Table of effective hole mass, minimum direct gap and formation energy for crystals of space group Fmm2

The table below gives the effective hole mass, minimum direct gap and formation energy of 16 crystals of space group Fmm2, calculated with PBEsol in VASP.

| crystal | hole mass (mₑ) | minimum direct gap (eV) | formation energy (eV/atom) |
|---|---|---|---|
| K2Zr2Au2PN3 | 0.25 | 0.4 | −0.5658 |
| Rb2Zr2Au2PN3 | 0.30 | 0.6 | −0.5500 |
| Cs2Zr2Au2PN3 | 0.34 | 0.7 | −0.5488 |
| MgCu2SiSe2S2 | 0.47 | 1.2 | −0.6290 |
| NbTl3Se2S2 | 0.49 | 1.5 | −0.5692 |
| Cs2Tl2Br3Cl3 | 0.49 | 1.1 | −1.2962 |
| Cs2In2Br3Cl3 | 0.50 | 1.5 | −1.4226 |
| Rb2Ti2Au2PN3 | 0.51 | 0.8 | −0.4624 |
| Cs2Ga2Br3Cl3 | 0.55 | 1.6 | −1.3858 |
| Cs2Al2Br3Cl3 | 0.68 | 1.9 | −1.4715 |
| Zr2HfSnSe2O6 | 0.73 | 1.6 | −2.4931 |
| TiZnCu2Se2S2 | 0.80 | 0.6 | −0.6569 |
| Cs2Pt3Se2S2 | 1.02 | 1.5 | −0.7321 |
| CsRbPt3S4 | 1.14 | 1.6 | −0.7604 |
| Hf3SnO8 | 1.44 | 3.8 | −3.1477 |
| TiSi3O8 | 1.60 | 4.3 | −2.9104 |

In most cases, going to a crystal with a larger minimum direct gap also brings a larger effective hole mass. The tendency does not hold everywhere. Take NbTl3Se2S2 and TiZnCu2Se2S2: NbTl3Se2S2 has the larger minimum direct gap, 1.5 eV against 0.6 eV, but its effective hole mass of 0.49 mₑ is smaller than the 0.80 mₑ of TiZnCu2Se2S2. Going down a group changes one element at a time in Cs2Al2Br3Cl3 0.68 mₑ, Cs2Ga2Br3Cl3 0.55 mₑ, Cs2In2Br3Cl3 0.50 mₑ, Cs2Tl2Br3Cl3 0.49 mₑ, and the effective hole mass decreases at every step.